The values in the table are computed ones: the volume per atom and formation energy of 13 crystals of space group Cmcm, from PBE runs in VASP. The mean atomic mass is included for reference and is simply worked out from the formula of each crystal.

| crystal | volume per atom (Å³) | mean atomic mass (u) | formation energy (eV/atom) |
|---|---|---|---|
| TiVO4 | 12.40 | 27.13 | -2.63 |
| LaPO4 | 12.06 | 38.98 | -2.69 |
| Ca4Co5AsP4 | 16.59 | 46.70 | -0.70 |
| ErAl4Ni | 17.09 | 55.65 | -0.54 |
| CrCo2BSb | 12.60 | 60.49 | 0.08 |
| LuMn2SiB | 13.72 | 64.75 | -0.41 |
| PrCo6Ge6 | 13.97 | 71.56 | -0.28 |
| Sm2Ga9CoNi2 | 16.37 | 78.90 | -0.50 |
| La5Al3Ni2 | 25.62 | 89.29 | -0.40 |
| LaGe | 30.04 | 105.77 | -0.52 |
| Pd2Pt | 15.35 | 135.97 | -0.02 |
| SrMn3Pb6 | 26.76 | 149.56 | 0.12 |
| Au2Pt | 17.09 | 196.34 | 0.04 |

The formation energy and the mean atomic mass broadly move together here. Where the formation energy is higher, the mean atomic mass is mostly higher too. An example that breaks the trend is CrCo2BSb, which has a higher formation energy than LaGe (0.08 eV/atom and -0.52 eV/atom) but a mean atomic mass that is lower (60.49 u and 105.77 u). In the formation energy column the two ends are SrMn3Pb6 and LaPO4: SrMn3Pb6 has the highest formation energy with 0.12 eV/atom, and LaPO4 the lowest formation energy with -2.69 eV/atom.